Using VASP with AM05, I obtained maximum atomic spin moment and gap between filled and empty levels for 15 point defects in crystals that contain oxygen. These are listed in the table. The geometries had been relaxed with HSE06 before I ran these calculations.

\begin{tabular}{lrrrr}
\hline
crystal & crystal structure & defect & max. spin moment of an atom (μB) & gap between filled and empty levels (eV) \\
\hline
MgO & rock salt & 3.7\% Nb & 2.2 & 0.47 \\
Y2O3 & C2/m & Nb-doped, cell of 30 atoms & 1.4 & 0.41 \\
SrRuTeO6 & P312 & F-doped, cell of 27 atoms & 1.2 & 0.00 \\
Al2O3 & R-3c & Ag-doped, cell of 70 atoms & 0.7 & 0.60 \\
Lu2Si2O7 & P4\_12\_12 & Si vacancy, cell of 43 atoms & 0.7 & 0.58 \\
MgWO4 & P2/c & P-doped, cell of 24 atoms & 0.6 & 0.38 \\
LiNbO3 & R3c & In-doped, cell of 40 atoms & 0.4 & 0.20 \\
BeO & P4\_2/mnm & As-doped, cell of 32 atoms & 0.4 & 0.37 \\
SrCa4O5 & C2/m & P-doped, cell of 30 atoms & 0.3 & 0.00 \\
ZrSiO4 & I4\_1/a & As-doped, cell of 24 atoms & 0.3 & 0.33 \\
ZrO2 & Pca2\_1 & Sb-doped, cell of 48 atoms & 0.3 & 0.21 \\
CaAl2O4 & P2\_1/m & Pb-doped, cell of 28 atoms & 0.2 & 0.00 \\
In2Ge2O7 & C2/m & Bi-doped, cell of 33 atoms & 0.2 & 0.00 \\
HfO2 & Pca2\_1 & 12.5\% H & 0.2 & 0.00 \\
LiO & P6\_3/mmc & Zn-doped, cell of 72 atoms & 0.1 & 0.00 \\
\hline
\end{tabular}

As a rule, the gap between filled and empty levels is larger where the maximum atomic spin moment is larger, though not in every case. This does not hold for F-doped SrRuTeO6 and As-doped ZrSiO4. Although F-doped SrRuTeO6 has the larger maximum atomic spin moment (1.2 μB against 0.3 μB), its gap between filled and empty levels of 0.00 eV is smaller than that of As-doped ZrSiO4, 0.33 eV. The largest maximum atomic spin moment in the table belongs to MgO with 3.7% Nb (2.2 μB), the smallest to Zn-doped LiO (0.1 μB).